For 15 arsenic-doped crystals, the distance to the site's neighbours and substitution energy were calculated with SevenNet-l3i5, using SevenNet, and are collected in the table.

| crystal | crystal structure | defect | mean distance to neighbours (Å) | substitution energy (eV) |
|---|---|---|---|---|
| Ni2MoSi3 | R3m | As-doped, cell of 24 atoms | 2.29 | 0.6 |
| TiSiC2 | P3m1 | As-doped, −1.5% biaxial strain in the (0001) plane, cell of 32 atoms | 2.35 | 1.4 |
| ZnS | wurtzite | As-doped, cell of 36 atoms | 2.38 | 1.9 |
| Si3Ge7 | R3m | As-doped, cell of 30 atoms | 2.54 | 0.3 |
| SiGe2 | P3m1 | As-doped, +4.5% biaxial strain in the (0001) plane, cell of 24 atoms | 2.57 | 0.0 |
| InAuTe2 | R3m | As-doped, cell of 28 atoms | 2.57 | 0.6 |
| GeSeS | – | As-doped, sheet, cell of 36 atoms | 2.60 | 0.7 |
| ZnHg4Te5 | R3m | As-doped, cell of 30 atoms | 2.61 | 0.5 |
| CdCuGe | Ima2 | As-doped, cell of 24 atoms | 2.64 | -0.1 |
| PtIrSi2 | Pmn2_1 | As-doped, cell of 32 atoms | 2.66 | 0.9 |
| PtSi | Pnma | As-doped, cell of 32 atoms | 2.72 | 0.7 |
| InSb | zinc blende | As-doped, cell of 32 atoms | 2.74 | -0.2 |
| ZrHfSi2 | Amm2 | As-doped, cell of 24 atoms | 2.79 | 0.2 |
| Zr2CuSb3 | P-4m2 | As-doped, cell of 24 atoms | 2.79 | -0.3 |
| La3SnO3 | C2/m | As-doped, cell of 28 atoms | 2.90 | 4.5 |

The distance to the site's neighbours and the substitution energy do not appear to be related in any clear way here. The substitution energy is highest for As-doped La3SnO3 and lowest for As-doped Zr2CuSb3, with values of 4.5 eV and -0.3 eV respectively. The defects are neutral, and their energies are given for atoms exchanged with the pure elements.